### Density and maximum zone-centre phonon frequency without LO shift of crystals of two elements

We calculated density and maximum zone-centre phonon frequency without LO shift for 11 crystals of two elements with LDA, running VASP 6.6.1. The values follow.

```
crystal,structure,density (g/cm³),"max. phonon at Γ, no LO shift (cm⁻¹)"
BN,wurtzite,3.565,1133
SiC,Pnnm,3.118,960
GeO2,P3_121,4.476,914
Ti2O3,R-3c,4.798,566
NbSi,Cmmm,6.602,410
ZrS,rock salt,6.023,270
Ga2Cu,P4/mmm,7.730,252
ZnSe,wurtzite,5.516,222
RuW,P4/mmm,16.465,216
LaIn3,Cu3Au type,7.952,150
Ag2S,antifluorite,7.550,86
```

A higher density tends to go with a lower maximum zone-centre phonon frequency without LO shift, with some exceptions. NbSi and ZnSe go against this tendency. The density of NbSi is 6.602 g/cm³ and that of ZnSe is 5.516 g/cm³, but the maximum zone-centre phonon frequency without LO shift of NbSi, 410 cm⁻¹, is higher than that of ZnSe, 222 cm⁻¹. RuW has the highest density in the table, 16.465 g/cm³. The lowest belongs to SiC, with 3.118 g/cm³.